Mean nearest-neighbour distance and band gap of films with (10-11) faces that contain oxygen from calculation

This table gives the mean nearest-neighbour distance and band gap of 8 films with (10-11) faces that contain oxygen. Every value was computed with PBE using VASP.

```
crystal,crystal structure,film,mean nearest-neighbour distance (Å),band gap (eV)
Rb2O(10-11),R-3m,7.3 Å,2.6778,0.4
In2O3(10-11),R-3c,6.9 Å,2.1279,1.6
NaSbO3(10-11),R-3,18.0 Å,2.0620,1.8
ZnSnO3(10-11),R-3,8.8 Å,2.0096,1.2
LiNbO3(10-11),R-3,8.7 Å,1.8903,3.7
Ga2O3(10-11),R-3c,4.2 Å,1.8203,2.2
Al2O3(10-11),R-3c,6.0 Å,1.8188,4.8
AlGaO3(10-11),R-3,8.1 Å,1.8181,2.6
```

At 4.8 eV, the band gap of Al2O3(10-11) is the largest listed. Rb2O(10-11) sits at the other end with 0.4 eV. As a rule, though not always, the entries with a larger mean nearest-neighbour distance show a smaller band gap. In2O3(10-11) and ZnSnO3(10-11) run against this tendency: In2O3(10-11) has the larger mean nearest-neighbour distance of the two (2.1279 Å against 2.0096 Å), yet its band gap is larger (1.6 eV against 1.2 eV). Similar mean nearest-neighbour distance need not mean similar band gap: Al2O3(10-11) (1.8188 Å, 4.8 eV) and AlGaO3(10-11) (1.8181 Å, 2.6 eV) show this.